For 11 crystals of four elements, the Young's modulus, bulk modulus and Debye temperature were calculated with PBEsol using Quantum ESPRESSO 7.5, and the results are collected below. The listed mean atomic mass derives from composition alone, not from the calculations.

\begin{tabular}{lrrrrr}
\hline
crystal & structure & Young's modulus (GPa) & bulk modulus (GPa) & mean atomic mass (u) & elastic Debye temperature (K) \\
\hline
V4Co4Si3Ge & P-43m & 278.24 & 206.36 & 49.70 & 584.5 \\
Al3CoNiRu & P4mm & 277.82 & 191.64 & 49.94 & 578.5 \\
HfNiRuSi2 & I-4m2 & 247.44 & 203.55 & 78.88 & 440.9 \\
Hf2SiGeS2 & P-4m2 & 235.41 & 142.26 & 86.97 & 429.6 \\
SrCaRu4P4 & Cmmm & 176.82 & 92.22 & 65.59 & 434.1 \\
LiLaCdP2 & Pmmm & 98.75 & 70.41 & 64.04 & 328.0 \\
NaTi2BiO6 & P4mm & 92.37 & 79.96 & 42.37 & 357.6 \\
Li2ZnCdAs2 & P-4m2 & 91.65 & 56.61 & 56.92 & 336.8 \\
Na3YIn2S6 & C2/m & 73.31 & 49.67 & 48.32 & 332.2 \\
Ga3As2PO12 & C2 & 55.18 & 36.27 & 32.33 & 327.3 \\
RbK2TaO8 & I-4 & 39.55 & 33.75 & 39.38 & 252.6 \\
\hline
\end{tabular}

The bulk modulus is usually higher where the Young's modulus is higher. Compared with HfNiRuSi2, Al3CoNiRu has a higher Young's modulus (277.82 GPa versus 247.44 GPa) and yet a lower bulk modulus (191.64 GPa versus 203.55 GPa). The 3 crystals that contain silicon have a mean bulk modulus of 184.06 GPa, the others one of 76.32 GPa.